### Crystals of three elements: maximum zone-centre phonon frequency without LO shift and Poisson's ratio

Listed below are the maximum zone-centre phonon frequency without LO shift and Poisson's ratio of 15 crystals of three elements. All values were calculated with PBEsol using the unnamed code.

```
crystal            max. phonon at Γ, no LO shift (cm⁻¹)  Poisson's ratio
Lu2Si2O7 (C2/m)                                 1079.67            0.312
NbV5C3 (P31m)                                    748.94            0.344
TiV2C2 (R-3m)                                    678.31            0.253
Ti3TaC4 (Pm-3m)                                  656.70            0.208
MnNiF6 (R-3)                                     564.84            0.108
Hf2RuC (P6_3/mmc)                                545.40            0.297
HfVN2 (R3m)                                      540.55            0.342
MoSiGe (Fdd2)                                    361.18            0.279
PdSnS (Pca2_1)                                   314.45            0.308
Na3VTe4 (P-43m)                                  307.75            0.388
NbVMo2 (F-43m)                                   282.39            0.343
AlGaBi2 (I-42d)                                  282.22            0.284
InCuSe2 (I-42d)                                  210.77            0.339
CdSn5Se6 (C2/m)                                  143.20            0.307
SnPb3Te4 (C2/m)                                  108.79            0.242
```

For these crystals, the Poisson's ratio shows no clear dependence on the maximum zone-centre phonon frequency without LO shift. The highest Poisson's ratio in the table is found for Na3VTe4 (0.388), the lowest for MnNiF6 (0.108).